**Change in volume per atom and distance to the site's neighbours of point defects in crystals that contain tin**

Here you will find calculated values of the change in volume per atom and distance to the site's neighbours for 11 point defects in crystals that contain tin. The calculations were done with PBE+D3(BJ) in GPAW.

| crystal | crystal structure | defect | change in volume (%) | mean distance to neighbours (Å) |
|---|---|---|---|---|
| HfSn4S10 | P-3m1 | 10% Sb | 2.4 | 3.05 |
| Sn3Se4S2 | P3m1 | 25% Bi | 2.9 | 3.03 |
| TiSn3Se8 | P-3m1 | Bi-doped, cell of 36 atoms | 0.6 | 2.84 |
| MoSnS4 | P-6m2 | 6.25% Cl | 2.1 | 2.79 |
| Sn3Se5S | P3m1 | Sb-doped, cell of 36 atoms | −0.3 | 2.76 |
| ZrSnSe4 | P2/m | In-doped, −3% biaxial strain in the (100) plane, cell of 24 atoms | −0.5 | 2.75 |
| SnS2 | P6_3mc | Cl-doped, cell of 24 atoms | 1.0 | 2.75 |
| HfSnSe4 | P-3m1 | Sb-doped, cell of 24 atoms | 0.2 | 2.75 |
| TaSnSe4 | P-3m1 | 25% Nb | 0.1 | 2.63 |
| TiNbSn2S8 | P3m1 | 4.17% As | −0.7 | 2.58 |
| GeSn3Se8 | P-3m1 | V-doped, cell of 36 atoms | −2.6 | 2.51 |

- The distance to the site's neighbours ranges from 2.51 Å for V-doped GeSn3Se8 to 3.05 Å for HfSn4S10 with 10% Sb.
- As a general tendency, the distance to the site's neighbours is larger where the change in volume per atom is larger.
- Cl-doped SnS2 and Sb-doped Sn3Se5S go against this tendency. The change in volume per atom of Cl-doped SnS2 (1.0 %) is larger than that of Sb-doped Sn3Se5S (−0.3 %), yet its distance to the site's neighbours (2.75 Å) is smaller than the distance to the site's neighbours of Sb-doped Sn3Se5S (2.76 Å).